## Crystals of space group R-3m: band gap, density and volume per atom

Calculated band gap, density and volume per atom of 12 crystals of space group R-3m (rSCAN, GPAW 26.7.0).

\begin{tabular}{lrrr}
\hline
crystal & band gap (eV) & density (g/cm³) & volume per atom (Å³) \\
\hline
LiScF4 & 6.65 & 3.22 & 11.0 \\
NaScF4 & 6.90 & 3.33 & 12.0 \\
CsLaCl4 & 4.63 & 3.40 & 33.7 \\
AuPt & 0.00 & 19.77 & 16.5 \\
KYS2 & 2.72 & 3.10 & 25.7 \\
ScAgF4 & 2.88 & 4.89 & 12.9 \\
RuMo & 0.00 & 11.24 & 14.6 \\
LaAlH6 & 2.90 & 3.73 & 9.6 \\
KLuS2 & 2.70 & 4.70 & 24.6 \\
GaP & 1.02 & 4.05 & 20.6 \\
NaSbSe2 & 0.91 & 4.87 & 25.8 \\
IrRu & 0.00 & 17.58 & 13.8 \\
\hline
\end{tabular}

Of all entries, AuPt has the highest density and KYS2 the lowest density, at 19.77 g/cm³ and 3.10 g/cm³. Crystals with a higher density mostly have a smaller band gap. Compared with KYS2, CsLaCl4 has the higher density (3.40 g/cm³ against 3.10 g/cm³), yet its band gap of 4.63 eV is larger than the 2.72 eV of KYS2. ScAgF4 and GaP also depart from the tendency: the density of ScAgF4 is higher (4.89 g/cm³ against 4.05 g/cm³), but its band gap is larger (2.88 eV against 1.02 eV).